# Effective hole mass and formation energy of crystals that contain arsenic

Listed here are 11 crystals that contain arsenic together with their effective hole mass and formation energy. The values come from PBE calculations run in the unnamed code.

| crystal | structure | hole mass (mₑ) | formation energy (eV/atom) |
|---|---|---|---|
| AlGa2In2As2P3 | Cm | 0.14 | −0.346 |
| Li6BiAs | P4/mmm | 0.27 | −0.602 |
| Al5Sb2As3 | R3m | 0.21 | −0.326 |
| Al4AsP3 | Amm2 | 0.31 | −0.594 |
| Li4Zn4As3P | P-43m | 0.14 | −0.531 |
| RbCa2AsSe | I-4m2 | 1.34 | −1.050 |
| GaAlAs2 | Cm | 0.16 | −0.409 |
| Al2Ga2AsP3 | Fmm2 | 0.25 | −0.500 |
| Al7InAs2P6 | C2 | 0.31 | −0.545 |
| AlGaSbAs | I2_12_12_1 | 0.11 | −0.276 |
| B2SbAs | P-4m2 | 0.22 | 0.231 |

At 1.34 mₑ, the effective hole mass of RbCa2AsSe is the largest in the set. At the other end is AlGaSbAs, with 0.11 mₑ. On the whole, the effective hole mass and the formation energy move in opposite directions: a larger effective hole mass mostly goes with a lower formation energy. The trend does not hold for B2SbAs and Li4Zn4As3P. Although B2SbAs has a larger effective hole mass (0.22 mₑ versus 0.14 mₑ), its formation energy is higher, at 0.231 eV/atom compared with −0.531 eV/atom.